### Densities of states at the Fermi level across crystals of space group I4/mmm

Here are 8 crystals of space group I4/mmm with their densities of states at the Fermi level. The values come from r2SCAN calculations run in the unnamed code. Before these calculations, the structures had been relaxed with PBEsol. No calculation is behind the mean atomic mass. It is read off the formula.

| crystal | DOS at the Fermi level (states/eV per atom) | mean atomic mass (u) |
|---|---|---|
| ZrTi2Co2 | 1.08 | 61.0 |
| ZnSn2H6 | 0.11 | 34.3 |
| ZrCo2Sn2 | 0.63 | 89.3 |
| ZrCo2Si2 | 0.41 | 53.1 |
| ZrCo2Pt2 | 0.58 | 119.8 |
| ZnPb2H6 | 0.12 | 54.0 |
| ZnGe2H6 | 0.11 | 24.1 |
| La3PTe2 | 0.36 | 117.2 |

Splitting the table: 4 crystals contain zirconium, and their mean density of states at the Fermi level is 0.68 states/eV per atom, against 0.17 states/eV per atom for the remaining ones. On the whole, density of states at the Fermi level goes up with mean atomic mass: where the mean atomic mass is higher, the density of states at the Fermi level tends to be higher too. Compare ZrCo2Pt2 and ZrTi2Co2: ZrCo2Pt2 has a mean atomic mass of 119.8 u and ZrTi2Co2 one of 61.0 u, so ZrCo2Pt2 has the higher mean atomic mass. Its density of states at the Fermi level is lower, though: 0.58 states/eV per atom for ZrCo2Pt2, 1.08 states/eV per atom for ZrTi2Co2.